VASP calculations at the r2SCAN level were carried out for 11 crystals of space group C2/m, and the resulting net spin moments per atom are tabulated below. Prior to these calculations, all structures were relaxed using PBE+U. The mean atomic mass is not a result of the calculations but follows directly from the formula.

| crystal | mean atomic mass (u) | net moment per atom (μB) |
|---|---|---|
| Sr2V4O9F2 | 33 | 0.000 |
| Na3VCr3O8 | 27 | 0.133 |
| MgV2Co2O8 | 29 | 0.462 |
| Ti4Mn2O9F2 | 28 | 0.000 |
| K2Ti4Cr2O13 | 28 | 0.191 |
| Mn2Ag3PdO6 | 53 | 0.000 |
| V2CrCuO8 | 29 | 0.083 |
| Hf2MnAu2F14 | 56 | 0.261 |
| VMn2Cu3O6 | 37 | 0.000 |
| Hf2FeAuF11 | 55 | 0.267 |
| K4Fe2NiO6 | 33 | 0.000 |

Within this set of crystals, the net spin moment per atom shows no evident dependence on the mean atomic mass.